Here we give the density of states near the Fermi level and distance to the site's neighbours for 18 point defects in crystals that contain selenium. These are calculated values, obtained with LDA in VASP.

```
crystal,crystal structure,defect,DOS within 0.4 eV of the Fermi level (states/eV per atom),mean distance to neighbours (Å)
TaTeSe,R3m,25% Bi,0.703,2.902
Bi3Se4,–,"Cl-doped, sheet, cell of 28 atoms",0.365,2.887
TaWSe2S2,P3m1,"Sb-doped, cell of 24 atoms",0.354,2.850
In2Pd8Se,P4/mmm,12.5% Sn,0.357,2.786
NbWSe2S2,P-6m2,25% As,0.411,2.760
LaY3Se4,Pm-3m,"Lu-doped, cell of 32 atoms",0.516,2.750
HfTeSe,–,"25% Nb, sheet",0.370,2.696
LaSe,rock salt,"N-doped, cell of 32 atoms",0.552,2.668
NiSe,NiAs type,"In-doped, cell of 32 atoms",0.642,2.649
VTeSe,–,"25% Ta, sheet",0.728,2.640
ZnHgTeSe,R3m,14.3% Au,0.138,2.616
Pt2Se3S,P3m1,16.7% Sb,0.273,2.598
Sc2ZrAs2Se2,Pmmm,"P-doped, cell of 28 atoms",0.370,2.587
NbSe2,–,"7.14% As, sheet",0.696,2.570
PdSe2,Pa-3,6.25% As,0.545,2.495
PdTeSe,P3m1,"S-doped, cell of 27 atoms",0.405,2.462
TaMoSe3S,P3m1,16.7% P,0.418,2.440
TaMoTeSe3,P3m1,"P-doped, cell of 24 atoms",0.451,2.408
```

Knowing the distance to the site's neighbours of a crystal in this set tells us little about its density of states near the Fermi level. Compare P-doped Sc2ZrAs2Se2 (distance to the site's neighbours 2.587 Å, density of states near the Fermi level 0.370 states/eV per atom) with NbSe2 with 7.14% As (distance to the site's neighbours 2.570 Å, density of states near the Fermi level 0.696 states/eV per atom). The distance to the site's neighbours nearly agrees, while the density of states near the Fermi level does not. The density of states near the Fermi level ranges from 0.138 states/eV per atom for ZnHgTeSe with 14.3% Au to 0.728 states/eV per atom for VTeSe with 25% Ta.